Below you will find 9 point defects in crystals that contain oxygen, each with its gap between filled and empty levels, maximum shift of a host atom and outward shift of the neighbours. These numbers were calculated, not measured: the method is r2SCAN, and the program is VASP.

| crystal | crystal structure | defect | gap between filled and empty levels (eV) | max. shift of a host atom (Å) | mean outward shift of neighbours (Å) |
|---|---|---|---|---|---|
| SrTiO3 | cubic perovskite | Sr vacancy, cell of 34 atoms | 0.00 | 0.089 | 0.08 |
| ZrHfSn2O8 | Pm | Zr-on-Sn antisite (site 1 of 2), cell of 24 atoms | 3.89 | 0.104 | 0.02 |
| BaTiO3 | P4mm | Ba vacancy, cell of 29 atoms | 0.00 | 0.109 | 0.04 |
| CO2 | P4_12_12 | C vacancy, cell of 23 atoms | 0.00 | 0.136 | 0.10 |
| K3NbO8 | I-42m | K vacancy (8-fold site), cell of 23 atoms | 0.00 | 0.210 | 0.05 |
| AlInO3 | R3c | Al-on-In antisite, cell of 40 atoms | 3.28 | 0.231 | -0.16 |
| Zr3HfO8 | I-42m | Zr vacancy (8-fold site), cell of 23 atoms | 0.00 | 0.265 | 0.15 |
| MgZn5O6 | P3m1 | O vacancy (site 1 of 6), cell of 35 atoms | 1.04 | 0.325 | -0.09 |
| ZnSiO3 | R32 | Si-on-Zn antisite, cell of 40 atoms | 2.11 | 0.507 | -0.21 |

The largest outward shift of the neighbours belongs to the Zr vacancy in Zr3HfO8 (0.15 Å), and the smallest to the Si-on-Zn antisite in ZnSiO3 (-0.21 Å). As a general tendency, the outward shift of the neighbours is smaller where the gap between filled and empty levels is larger. The trend is not followed by the Zr-on-Sn antisite in ZrHfSn2O8 and the Si-on-Zn antisite in ZnSiO3. The gap between filled and empty levels of the Zr-on-Sn antisite in ZrHfSn2O8 is larger (3.89 eV, against 2.11 eV for the Si-on-Zn antisite in ZnSiO3), while the outward shift of the neighbours of the Zr-on-Sn antisite in ZrHfSn2O8, at 0.02 Å, is larger than the -0.21 Å of the Si-on-Zn antisite in ZnSiO3.